# Crystals of space group P-6m2: computed net spin moment per atom and formation energy

The table below lists net spin moment per atom and formation energy for 9 crystals of space group P-6m2, all calculated with LDA in VASP.

```
crystal     net moment per atom (μB)  formation energy (eV/atom)
NiAu2Pt                         0.06                       0.124
Y2MnNiO6                        0.37                      −2.720
CoRu5                           0.15                       0.049
CoPdRu2Si2                      0.00                      −0.320
Fe3Ge2                          0.90                      −0.165
ReWSe2S2                        0.00                      −0.509
TiMnIn2O6                       0.35                      −2.246
TiIn2FeO6                       0.23                      −2.163
Co4Cu3Ag                        0.69                       0.268
```

The formation energy is highest for Co4Cu3Ag, at 0.268 eV/atom, and lowest for Y2MnNiO6, at −2.720 eV/atom. Knowing the formation energy of a crystal here tells you little about its net spin moment per atom. The 3 crystals that contain oxygen have a mean formation energy of −2.376 eV/atom, against −0.092 eV/atom for the rest.